### Computed degree of spin polarisation near the Fermi level, density of states near the Fermi level, Fermi velocity and net spin moment per atom for a set of crystals of space group C2/m that contain rhodium

Here you find 7 crystals of space group C2/m that contain rhodium with their degree of spin polarisation near the Fermi level, density of states near the Fermi level, Fermi velocity and net spin moment per atom, each calculated with PBEsol in the unnamed code.

| crystal | degree of spin polarisation (%) | DOS within 0.2 eV of the Fermi level (states/eV per atom) | mean Fermi velocity (×10⁵ m/s) | net moment per atom (μB) |
|---|---|---|---|---|
| Al2CoRh | 6.19 | 0.77 | 3.7 | 0.2 |
| CoRhIr2 | 8.14 | 1.14 | 4.0 | 0.5 |
| CoAu2Rh | 60.26 | 1.25 | 2.8 | 0.6 |
| CoPt2Rh | 13.69 | 1.42 | 3.0 | 0.7 |
| CoPd2Rh | 32.06 | 1.33 | 2.9 | 0.9 |
| CoNi2Rh | 46.53 | 1.24 | 2.9 | 0.9 |
| CoRh | 2.42 | 1.33 | 2.7 | 1.1 |

The net spin moment per atom is largest for CoRh, at 1.1 μB, and smallest for Al2CoRh, at 0.2 μB. In general, a higher Fermi velocity goes with a smaller net spin moment per atom in this table. CoPd2Rh and CoAu2Rh go against the tendency. The Fermi velocity of CoPd2Rh is higher (2.9 ×10⁵ m/s, compared with 2.8 ×10⁵ m/s), and still its net spin moment per atom is larger: 0.9 μB compared with 0.6 μB.